This table holds calculated density and lattice parameter a for 9 crystals of the CsCl type. The method is revPBE, the program VASP 6.6.1. The mean atomic mass is not a calculated result but follows from the formula.

```json
[
  {"crystal": "NaCl", "density (g/cm³)": 2.11, "mean atomic mass (u)": 29.2, "a (Å)": 3.5830},
  {"crystal": "ScAl", "density (g/cm³)": 3.03, "mean atomic mass (u)": 36.0, "a (Å)": 3.4031},
  {"crystal": "AlP", "density (g/cm³)": 3.14, "mean atomic mass (u)": 29.0, "a (Å)": 3.1291},
  {"crystal": "AlRu", "density (g/cm³)": 7.75, "mean atomic mass (u)": 64.0, "a (Å)": 3.0154},
  {"crystal": "HoSe", "density (g/cm³)": 8.36, "mean atomic mass (u)": 122.0, "a (Å)": 3.6451},
  {"crystal": "PbTe", "density (g/cm³)": 8.44, "mean atomic mass (u)": 167.4, "a (Å)": 4.0388},
  {"crystal": "BiS", "density (g/cm³)": 8.45, "mean atomic mass (u)": 120.5, "a (Å)": 3.6179},
  {"crystal": "LiHg", "density (g/cm³)": 8.72, "mean atomic mass (u)": 103.8, "a (Å)": 3.4061},
  {"crystal": "InPd", "density (g/cm³)": 9.97, "mean atomic mass (u)": 110.6, "a (Å)": 3.3281}
]
```

Of all entries, PbTe has the largest lattice parameter a (4.0388 Å) and AlRu the smallest (3.0154 Å). Mean atomic mass and lattice parameter a tend to rise together, with a higher mean atomic mass mostly paired with a larger lattice parameter a. Against this tendency, InPd has a higher mean atomic mass than NaCl (110.6 u against 29.2 u) and yet a smaller lattice parameter a (3.3281 Å against 3.5830 Å).